### Crystals that contain niobium compared by Fermi velocity and minimum optical phonon frequency

We calculated the Fermi velocity and minimum optical phonon frequency of 17 crystals that contain niobium with PBE, using VASP, and collected the results in the table below.

| crystal | mean Fermi velocity (×10⁵ m/s) | min. optical phonon at Γ (cm⁻¹) |
|---|---|---|
| NbCoSb (half-Heusler) | 2.1 | 187 |
| YNb (WC type) | 2.7 | 61 |
| NbAl2Ni (I4/mmm) | 2.8 | 125 |
| TiNbRu2 (Heusler) | 3.3 | 171 |
| NbAlCoNi (P4mm) | 3.3 | 155 |
| NbVPC (R3m) | 3.4 | 210 |
| ZrNb2 (Fmmm) | 4.0 | 71 |
| TaNbRu2 (I4/mmm) | 4.1 | 106 |
| NbC (NiAs type) | 4.1 | 76 |
| Nb2CN (P-3m1) | 4.3 | 161 |
| NbAlW2 (Heusler) | 4.4 | 94 |
| Nb2Mn (P-3m1) | 4.7 | 195 |
| NbMoN2 (P4/mmm) | 5.3 | −348 |
| NbMo (R-3m) | 5.7 | 170 |
| TaNbC2 (P-4m2) | 6.0 | 130 |
| NbW3 (P2/m) | 7.6 | 145 |
| TaNbC2 (P4/mmm) | 8.5 | 176 |

Looking at the minimum optical phonon frequency, NbVPC comes out on top with 210 cm⁻¹, and NbMoN2 comes last with −348 cm⁻¹. In this table there is no clear relation between the minimum optical phonon frequency and the Fermi velocity.

A negative entry in the phonon frequencies above marks an imaginary frequency. Where one appears, the structure is not stable as given.